# Results for crystals of space group P-3m1: band gap and volume per atom

This table holds calculated band gap and volume per atom for 8 crystals of space group P-3m1. The calculations used BLYP and were run in SIESTA.

| crystal | band gap (eV) | volume per atom (Å³) |
|---|---|---|
| Mg2ZnO3 | 2.9 | 10.1 |
| Sc2AlN3 | 0.6 | 10.9 |
| Sc2InN3 | 1.1 | 12.5 |
| AlInCu2O4 | 0.5 | 12.8 |
| GaInCu2O4 | 0.2 | 13.5 |
| MgNb2Pb3O9 | 2.6 | 14.0 |
| W2MoO9 | 0.2 | 14.4 |
| Ba3MgNb2O9 | 2.6 | 14.6 |

The volume per atom does not follow the band gap in any clear way here. For the crystals that contain magnesium, 3 in all, the mean band gap comes to 2.7 eV, against 0.5 eV for the remaining ones.

I expect the band gaps from BLYP to be smaller than measured ones, as is usual for this method. I expect the volumes from BLYP to be slightly larger than measured, and the densities therefore slightly too low.